### Computed mean nearest-neighbour distance and energy above the bulk for single layers that contain sulfur

This table collects the mean nearest-neighbour distance and energy above the bulk of 14 single layers that contain sulfur. Each value was calculated in SevenNet with SevenNet-l3i5+D3(BJ).

| crystal | mean nearest-neighbour distance (Å) | energy above the bulk (J/m²) |
|---|---|---|
| MoTeS | 2.518 | 0.567 |
| Mo4Se7S | 2.495 | 0.535 |
| HfTiS4 | 2.458 | 0.466 |
| Sb6Te6Se2S | 2.912 | 0.455 |
| Bi2TeSeS | 2.946 | 0.416 |
| HfSeS | 2.594 | 0.411 |
| Hf2PS2Cl | 2.527 | 0.355 |
| ZrSn3S8 | 2.575 | 0.350 |
| ZrHfSeS5 | 2.379 | 0.339 |
| Sn4SeS7 | 2.591 | 0.333 |
| Ga3SeS2 | 2.364 | 0.304 |
| NbS2Br2 | 2.398 | 0.276 |
| In2SeS | 2.605 | 0.265 |
| In4TeSeS2 | 2.598 | 0.240 |

The largest mean nearest-neighbour distance in the table belongs to Bi2TeSeS (2.946 Å), the smallest to Ga3SeS2 (2.364 Å). Knowing the mean nearest-neighbour distance of a crystal in this table gives no clear indication of its energy above the bulk.